This entry collects degree of spin polarisation near the Fermi level and volume per atom for 9 crystals of two elements. None of the values is measured: I calculated all of them in VASP with SCAN.

```
crystal           degree of spin polarisation (%)  volume per atom (Å³)
TmN (rock salt)                              98.4                13.778
MnNi (CsCl type)                             36.1                12.285
MnRh (CsCl type)                             72.1                13.630
MnPd (CsCl type)                             46.5                14.957
CoPt (CsCl type)                             74.8                13.516
CuRh (WC type)                               39.9                12.689
CoCu2 (fluorite)                             17.7                13.817
TiGa2 (P6/mmm)                               48.2                15.316
NdS (rock salt)                              70.4                23.785
```

I find no clear connection between degree of spin polarisation near the Fermi level and volume per atom among these crystals.